**Mean nearest-neighbour distance, formation energy and density in a set of crystals of space group P4/mmm**

Below are mean nearest-neighbour distance, formation energy and density for 7 crystals of space group P4/mmm. They come from calculations with PET-OMat-S, carried out in UPET.

\begin{tabular}{lrrr}
\hline
crystal & mean nearest-neighbour distance (Å) & formation energy (eV/atom) & density (g/cm³) \\
\hline
TaMo3 & 2.756 & -0.1219 & 11.926 \\
TiMo3 & 2.733 & -0.0986 & 8.866 \\
In4NiAu & 2.744 & -0.1920 & 8.854 \\
Fe3Co2Ni & 2.457 & -0.0095 & 8.309 \\
Fe3Ni & 2.468 & 0.0296 & 8.125 \\
TiFe3 & 2.510 & -0.1943 & 7.359 \\
ZrTiC2 & 2.262 & -0.8017 & 5.768 \\
\hline
\end{tabular}

The largest mean nearest-neighbour distance in the table belongs to TaMo3 (2.756 Å), the smallest to ZrTiC2 (2.262 Å). In most pairs of crystals, the one with the higher density also has the larger mean nearest-neighbour distance. For Fe3Co2Ni and TiFe3 the order is different: Fe3Co2Ni has the higher density (8.309 g/cm³ versus 7.359 g/cm³), while its mean nearest-neighbour distance (2.457 Å) is smaller than that of TiFe3 (2.510 Å).